This table gives the band gaps of 8 crystals that contain arsenic as calculated with B3LYP in VASP. The structures used here had been relaxed beforehand with a different method, PBEsol. Mean atomic masses were worked out from the formulas and do not depend on the method of calculation.

| crystal | structure | band gap (eV) | mean atomic mass (u) |
|---|---|---|---|
| Ga2AsP | Pmc2_1 | 2.21 | 61.3 |
| AlGa2In3As6 | P31m | 1.03 | 80.0 |
| CsLuScAsC | Pmm2 | 1.71 | 88.0 |
| AlBAs2 | P-4m2 | 1.87 | 46.9 |
| Al4AsP3 | P-43m | 2.68 | 34.5 |
| Ga2AsP | F-43m | 2.25 | 61.3 |
| TaNb3Sb2As2 | Cm | 0.54 | 106.6 |
| Al3Tl3SbAs2P3 | P31m | 1.03 | 88.2 |

In the band gap column, the top value is found for Al4AsP3 and the bottom value for TaNb3Sb2As2, 2.68 eV and 0.54 eV respectively. The band gap and the mean atomic mass move mostly in opposite directions: a larger band gap usually goes with a lower mean atomic mass. Ga2AsP (F-43m) and AlBAs2 go against this tendency: Ga2AsP (F-43m) has the larger band gap (2.25 eV against 1.87 eV), yet its mean atomic mass is higher, 61.3 u against 46.9 u. Splitting the table into the 4 crystals that contain phosphorus and the rest gives mean band gap values of 2.04 eV and 1.29 eV. Not all of the crystals here are known to be makeable. Some exist only on paper, and the calculations do not settle the question.